The table below lists the formation energy, lattice parameter a, density and density of states near the Fermi level of 6 crystals of space group Pmm2 that contain bismuth, and every value in it was calculated with PBEsol in GPAW 26.7.0.

| crystal | formation energy (eV/atom) | a (Å) | density (g/cm³) | DOS within 0.2 eV of the Fermi level (states/eV per atom) |
|---|---|---|---|---|
| Zn3BiP | 0.080 | 3.90 | 6.75 | 0.247 |
| Cu3BiP | 0.126 | 3.26 | 8.12 | 0.369 |
| CaMn2CdBi4 | 0.022 | 4.36 | 8.96 | 0.525 |
| Cu3Ag3SnBi | 0.096 | 4.46 | 10.22 | 0.259 |
| Ag3Au3Bi2 | 0.140 | 3.24 | 13.53 | 0.350 |
| Zn3Pt3Bi2 | -0.089 | 4.95 | 13.76 | 0.398 |

As a rule of thumb for this table, a larger lattice parameter a mostly comes with a lower formation energy, even if not every pair of crystals follows it. Not every pair follows the trend, however. Cu3Ag3SnBi has a larger lattice parameter a than Zn3BiP, with 4.46 Å compared with 3.90 Å, but its formation energy of 0.096 eV/atom is higher than the 0.080 eV/atom of Zn3BiP.